For 8 crystals of space group P2_1/m, the table gives the minimum direct gap and lattice parameter c as calculated with PBEsol in ABINIT 10.8.3.

| crystal | minimum direct gap (eV) | c (Å) |
|---|---|---|
| KClO3 | 5.435 | 7.068 |
| NaClO3 | 5.142 | 6.472 |
| SrSO3 | 4.338 | 6.249 |
| BaSO3 | 4.298 | 6.588 |
| PbSO3 | 3.250 | 6.310 |
| GeSO3 | 3.164 | 6.673 |
| HfTiO4 | 2.824 | 9.271 |
| CuBiO2 | 1.163 | 6.581 |

For minimum direct gap, the values run between 1.163 eV for CuBiO2 and 5.435 eV for KClO3. The lattice parameter c does not follow the minimum direct gap in any clear way here.